Calculated surface energy and mean nearest-neighbour distance of films with (001) faces

Using SevenNet-0 as implemented in SevenNet, we computed the surface energy and mean nearest-neighbour distance of 11 films with (001) faces. The table below summarizes these values.

<table>
<tr><th>crystal</th><th>crystal structure</th><th>film</th><th>surface energy (J/m²)</th><th>mean nearest-neighbour distance (Å)</th></tr>
<tr><td>Cd(001)</td><td>fcc</td><td>13.5 Å</td><td>0.376</td><td>3.17</td></tr>
<tr><td>KMnS2(001)</td><td>C2/c</td><td>9.7 Å</td><td>0.434</td><td>2.39</td></tr>
<tr><td>CdO(001)</td><td>rock salt</td><td>7.2 Å</td><td>0.529</td><td>2.38</td></tr>
<tr><td>ZnWO4(001)</td><td>P2/c</td><td>5.0 Å</td><td>0.689</td><td>1.83</td></tr>
<tr><td>Au2Pd(001)</td><td>I4/mmm</td><td>18.1 Å</td><td>0.905</td><td>2.84</td></tr>
<tr><td>NbC(001)</td><td>rock salt</td><td>4.4 Å</td><td>1.103</td><td>2.09</td></tr>
<tr><td>PtO2(001)</td><td>Pnnm</td><td>6.3 Å</td><td>1.417</td><td>1.94</td></tr>
<tr><td>Al4SiO8(001)</td><td>C2/m</td><td>22.3 Å</td><td>1.567</td><td>1.78</td></tr>
<tr><td>TiSi2(001)</td><td>Cmcm</td><td>3.6 Å</td><td>1.655</td><td>2.50</td></tr>
<tr><td>ZrSi2(001)</td><td>Cmcm</td><td>7.3 Å</td><td>1.720</td><td>2.53</td></tr>
<tr><td>WMo2(001)</td><td>Fmmm</td><td>6.7 Å</td><td>2.821</td><td>2.70</td></tr>
</table>

The largest mean nearest-neighbour distance in the table belongs to Cd(001) (3.17 Å), and the smallest belongs to Al4SiO8(001) (1.78 Å). The surface energy does not follow the mean nearest-neighbour distance in any evident way across this set.